The table below lists the defect formation energy, density of states near the Fermi level and maximum shift of a host atom of 12 oxygen interstitials, all calculated with r2SCAN in the unnamed code.

| crystal | crystal structure | defect | defect formation energy (eV) | DOS within 0.4 eV of the Fermi level (states/eV per atom) | max. shift of a host atom (Å) |
|---|---|---|---|---|---|
| SrW4O12 | Im-3m | O interstitial, cell of 35 atoms | 4.56 | 0.37 | 0.04 |
| TiB2 | P6/mmm | O interstitial, cell of 25 atoms | 2.64 | 0.17 | 0.21 |
| HfTaNbC3 | I4mm | O interstitial, cell of 31 atoms | 1.32 | 0.26 | 0.36 |
| Ba3FeBi2O9 | P-3m1 | O interstitial, cell of 31 atoms | 1.26 | 0.08 | 0.80 |
| TiNb3N4 | P-6m2 | O interstitial, cell of 33 atoms | 0.98 | 0.29 | 0.13 |
| Hf6O | P-31c | O interstitial, cell of 43 atoms | 0.62 | 0.50 | 0.02 |
| Cu3Se2 | P-42_1m | O interstitial, cell of 31 atoms | 0.06 | 0.53 | 0.48 |
| Ta3W2 | Fmmm | O interstitial, cell of 36 atoms | -3.56 | 0.70 | 0.36 |
| Nb15In | Pm-3m | O interstitial, cell of 33 atoms | -3.70 | 0.97 | 0.43 |
| LuTiSi | P4/nmm | O interstitial, cell of 25 atoms | -4.85 | 0.71 | 0.23 |
| Ti6NO2 | P-31m | O interstitial, cell of 28 atoms | -4.98 | 0.57 | 0.09 |
| La | fcc | O interstitial, cell of 37 atoms | -5.84 | 1.52 | 0.11 |

The highest defect formation energy belongs to the O interstitial in SrW4O12, at 4.56 eV. At the other end sits the O interstitial in La, whose defect formation energy of -5.84 eV is the lowest in the table. As a general pattern, the defect formation energy tends to be lower where the density of states near the Fermi level is higher. Some crystals may not follow it. Looking closely, the O interstitial in SrW4O12 and the O interstitial in Ba3FeBi2O9 do not fit the pattern. The density of states near the Fermi level is 0.37 states/eV per atom for the O interstitial in SrW4O12 and 0.08 states/eV per atom for the O interstitial in Ba3FeBi2O9, while the defect formation energy is 4.56 eV for the O interstitial in SrW4O12 and 1.26 eV for the O interstitial in Ba3FeBi2O9, so the defect formation energy of the O interstitial in SrW4O12 is higher.

A note on the defects: they are neutral, and their energies are for atoms exchanged with the pure elements.